This table covers density of states near the Fermi level and work function for 10 films with (100) faces. The numbers come from calculations. They were run in the unnamed code with HISS. Before these calculations, the structures were relaxed. The method for that step was r2SCAN.

```
crystal        crystal structure    film  DOS within 0.2 eV of the Fermi level (states/eV per atom)  work function (eV)
Al3Ru4Mo(100)             I4/mmm   4.2 Å                                                       0.49                 4.7
NbAl5Ni2(100)             I4/mmm   5.9 Å                                                       0.24                 4.6
V8N(100)                P4_2/mnm   4.3 Å                                                       0.76                 4.6
Sr2Cu3O5(100)               Cmmm   3.9 Å                                                       0.33                 4.5
ScPd7As2(100)             I4/mmm   4.0 Å                                                       0.31                 4.4
Nb5W2(100)                I4/mmm   4.8 Å                                                       0.59                 3.6
Nb2Ni(100)                I4/mcm  12.3 Å                                                       0.75                 3.5
CaNiGe(100)               P4/nmm  10.3 Å                                                       0.50                 3.3
LaTiO3(100)                 Pnma   8.4 Å                                                       0.34                 3.0
Hf2Si(100)                I4/mcm   9.8 Å                                                       0.47                 2.8
```

Sort the crystals by density of states near the Fermi level. The work function then shows no clear order. Among these crystals, V8N(100) has the highest density of states near the Fermi level. NbAl5Ni2(100) has the lowest one. Compare V8N(100) with Nb2Ni(100). The density of states near the Fermi level is almost equal, 0.76 states/eV per atom against 0.75 states/eV per atom. The work function is not: 4.6 eV against 3.5 eV.